This table contains 9 crystals of three elements together with their volume per atom, effective electron mass and effective hole mass, each calculated with PBEsol+D3 as implemented in SIESTA.

<table>
<tr><th>crystal</th><th>volume per atom (Å³)</th><th>electron mass (mₑ)</th><th>hole mass (mₑ)</th></tr>
<tr><td>K3CdH5 (I4/mcm)</td><td>17.525</td><td>0.5</td><td>1.84</td></tr>
<tr><td>K3ZnH5 (I4/mcm)</td><td>16.177</td><td>0.6</td><td>1.42</td></tr>
<tr><td>BaSrO4 (I422)</td><td>14.683</td><td>0.6</td><td>1.20</td></tr>
<tr><td>Mg4SeO3 (Pm-3m)</td><td>12.537</td><td>0.2</td><td>0.61</td></tr>
<tr><td>Mg5Te4Se (I-4)</td><td>31.456</td><td>0.2</td><td>0.45</td></tr>
<tr><td>Zn3SeS2 (I-4m2)</td><td>19.554</td><td>0.2</td><td>0.35</td></tr>
<tr><td>KPbF3 (cubic perovskite)</td><td>21.203</td><td>0.7</td><td>0.31</td></tr>
<tr><td>GaInP2 (P3m1)</td><td>22.672</td><td>0.1</td><td>0.19</td></tr>
<tr><td>In4Se3S (C2/m)</td><td>27.944</td><td>0.1</td><td>0.12</td></tr>
</table>

The volume per atom ranges from 12.537 Å³ for Mg4SeO3 to 31.456 Å³ for Mg5Te4Se. For most pairs of crystals in the table, the one with the larger volume per atom has the smaller effective hole mass. An exception is K3CdH5: its volume per atom is larger than that of Mg4SeO3 (17.525 Å³ against 12.537 Å³), yet its effective hole mass is larger (1.84 mₑ against 0.61 mₑ). The same deviation occurs for Mg5Te4Se relative to KPbF3. The larger volume per atom belongs to Mg5Te4Se (31.456 Å³ vs. 21.203 Å³), but its effective hole mass is larger (0.45 mₑ vs. 0.31 mₑ).